The table below lists the volume per atom and minimum optical phonon frequency of 12 crystals of three elements, as I calculated them with LDA in the unnamed plane-wave code.

| crystal | structure | volume per atom (Å³) | min. optical phonon at Γ (cm⁻¹) |
|---|---|---|---|
| As2SeO2 | I4/mmm | 13.6 | -192.9 |
| Ti4Ge3C | P-43m | 19.6 | -84.9 |
| In2SiS | R3m | 26.3 | 41.6 |
| Al2CuIr | Cmmm | 15.4 | 43.8 |
| Sc3AlN4 | Pm-3m | 10.3 | 67.8 |
| ZrTiSi2 | Cmmm | 15.5 | 72.0 |
| MoSiC2 | P6_3mc | 11.3 | 77.0 |
| Sc2CoSn | P4/mmm | 17.6 | 93.2 |
| HfTa2C3 | Immm | 11.1 | 133.7 |
| TiWC2 | R-3m | 9.8 | 135.4 |
| Al3GaO6 | R3 | 8.6 | 222.9 |
| TaNbN2 | Imm2 | 10.5 | 239.7 |

The minimum optical phonon frequency ranges from -192.9 cm⁻¹ for As2SeO2 to 239.7 cm⁻¹ for TaNbN2. I find that a larger volume per atom usually goes with a lower minimum optical phonon frequency here. I note Sc2CoSn and As2SeO2 as one departure from the rule. The volume per atom of Sc2CoSn (17.6 Å³) is larger than that of As2SeO2 (13.6 Å³), and still its minimum optical phonon frequency, 93.2 cm⁻¹, is higher than -192.9 cm⁻¹.

A negative value among the phonon frequencies below marks an imaginary frequency, and a structure with such a mode is not stable in this form.